Below are 6 point defects in crystals that contain oxygen. The defect formation energy and outward shift of the neighbours in the table come from PBEsol calculations run in VASP.

```
crystal     crystal structure                                               defect  defect formation energy (eV)  mean outward shift of neighbours (Å)
Sr2HfTiO6                I4/m                  Ti-on-Sr antisite, cell of 30 atoms                          3.32                                -0.063
ZrHfNb2O8                  Pm  O vacancy (next to 3 Nb and 1 Zr), cell of 23 atoms                          5.20                                -0.094
Ba2ZnO3                  C2/c            O vacancy (site 3 of 4), cell of 23 atoms                          4.17                                -0.255
Mg5ZnO6                  P31m            O vacancy (site 2 of 3), cell of 35 atoms                          6.22                                 0.006
NbO                     Pm-3m                          O vacancy, cell of 23 atoms                          6.14                                -0.093
ScAlGaInO6                 R3                  Al-on-Ga antisite, cell of 40 atoms                         -2.83                                -0.058
```

In this table the outward shift of the neighbours and the defect formation energy show no clear relation. The outward shift of the neighbours ranges from -0.255 Å for the O vacancy in Ba2ZnO3 up to 0.006 Å for the O vacancy in Mg5ZnO6.

All defects here are neutral. Their energies refer to atoms exchanged with the pure elements.